Values of shear modulus, volume per atom, elastic constant C12 and elastic constant C11 are given for 7 crystals of three elements. All were obtained from WC calculations performed with GPAW.

| crystal | structure | shear modulus (GPa) | volume per atom (Å³) | C12 (GPa) | C11 (GPa) |
|---|---|---|---|---|---|
| InAlSb2 | P-4m2 | 25 | 31.51 | 23.16 | 88 |
| Al2SbAs | P-4m2 | 33 | 25.90 | 26.52 | 114 |
| ScPdP | half-Heusler | 42 | 17.44 | 114.18 | 162 |
| HfNiGe | half-Heusler | 89 | 16.29 | 101.82 | 272 |
| ZrCoAs | half-Heusler | 89 | 16.07 | 101.83 | 297 |
| MgTiO3 | cubic perovskite | 92 | 11.04 | 109.18 | 365 |
| Mg3ZnO4 | Pm-3m | 110 | 9.49 | 105.83 | 284 |

InAlSb2 has the largest volume per atom in the table, 31.51 Å³. The smallest value, 9.49 Å³, belongs to Mg3ZnO4. Crystals with a higher shear modulus generally have a smaller volume per atom.